Table of mean nearest-neighbour distance, density and band gap for crystals that contain magnesium

Calculated here with PBEsol+D3(BJ) in GPAW: mean nearest-neighbour distance, density and band gap of 9 crystals that contain magnesium, one row per crystal. The mean atomic mass is not a calculated result but follows directly from the formula.

<table>
<tr><th>crystal</th><th>structure</th><th>mean nearest-neighbour distance (Å)</th><th>density (g/cm³)</th><th>band gap (eV)</th><th>mean atomic mass (u)</th></tr>
<tr><td>MgH2</td><td>rutile</td><td>1.90</td><td>1.5</td><td>3.491</td><td>8.77</td></tr>
<tr><td>Li2MgGeO4</td><td>C2/m</td><td>1.96</td><td>4.2</td><td>3.588</td><td>21.85</td></tr>
<tr><td>MgS2</td><td>P6_3/mmc</td><td>2.24</td><td>2.5</td><td>0.874</td><td>29.48</td></tr>
<tr><td>SrMg2CO</td><td>P3m1</td><td>2.30</td><td>3.7</td><td>0.000</td><td>32.85</td></tr>
<tr><td>MgSiAs2</td><td>I-42d</td><td>2.40</td><td>3.7</td><td>0.951</td><td>50.56</td></tr>
<tr><td>MgZnSe2</td><td>R3m</td><td>2.45</td><td>4.4</td><td>1.687</td><td>61.91</td></tr>
<tr><td>MgHgS2</td><td>P-4m2</td><td>2.45</td><td>5.2</td><td>1.189</td><td>72.25</td></tr>
<tr><td>Mg2PI</td><td>R3m</td><td>2.52</td><td>3.0</td><td>1.113</td><td>51.62</td></tr>
<tr><td>MgCdTe2</td><td>P-4m2</td><td>2.75</td><td>5.0</td><td>1.575</td><td>97.98</td></tr>
</table>

Of all entries, MgCdTe2 comes out with the largest mean nearest-neighbour distance (2.75 Å) and MgH2 with the smallest mean nearest-neighbour distance (1.90 Å). Set side by side, mean atomic mass and mean nearest-neighbour distance mostly move in the same direction, a higher mean atomic mass going with a larger mean nearest-neighbour distance. Not every pair follows the tendency. The mean atomic mass of MgHgS2 is higher than that of Mg2PI (72.25 u versus 51.62 u), while its mean nearest-neighbour distance of 2.45 Å is smaller than the 2.52 Å of Mg2PI.